# Status of the band gaps calculations for crystals of space group R3m that contain nitrogen

In this round I calculated band gaps for 16 crystals of space group R3m that contain nitrogen using ABINIT 10.8.3 with PBE, and I list the values here. For the structures I used geometries previously relaxed with PBEsol. The column of mean atomic mass is derived from the formula of each crystal rather than calculated. I expect these band gaps to be on the low side, since PBE usually gives band gaps smaller than measured. I should add that these calculations say nothing about whether every one of these crystals can be made. Some exist only on paper.

| crystal | mean atomic mass (u) | band gap (eV) |
|---|---|---|
| AlBSbN | 43.4 | 0.00 |
| HfTaCN | 96.4 | 0.00 |
| HfMoCN | 75.1 | 0.00 |
| MgSiN2 | 20.1 | 1.57 |
| B2PN | 16.7 | 0.23 |
| YAlB2N4 | 24.2 | 1.59 |
| ZrGe2N4 | 41.8 | 0.99 |
| GaInN2 | 53.1 | 0.28 |
| Y2ScInN4 | 49.2 | 0.86 |
| HfTiCN | 63.1 | 0.00 |
| Al2PN | 24.7 | 0.00 |
| ScAlB2N4 | 18.7 | 2.33 |
| TaNbCN | 75.0 | 0.00 |
| AlGaB2N4 | 21.8 | 2.77 |
| Y2GaInN4 | 52.3 | 1.08 |
| WMoN | 97.9 | 0.00 |

The 4 crystals that contain carbon have a mean band gap of 0.00 eV, while the others average 0.97 eV. On the whole, a smaller band gap is mostly found in the crystals whose mean atomic mass is higher. The trend fails for GaInN2 and Al2PN. GaInN2 leads in mean atomic mass, 53.1 u to 24.7 u, and yet its band gap of 0.28 eV is larger than the 0.00 eV of Al2PN. Another exception comes from YAlB2N4 and B2PN. Although YAlB2N4 has the higher mean atomic mass of the two (24.2 u versus 16.7 u), its band gap (1.59 eV) is larger than that of B2PN (0.23 eV).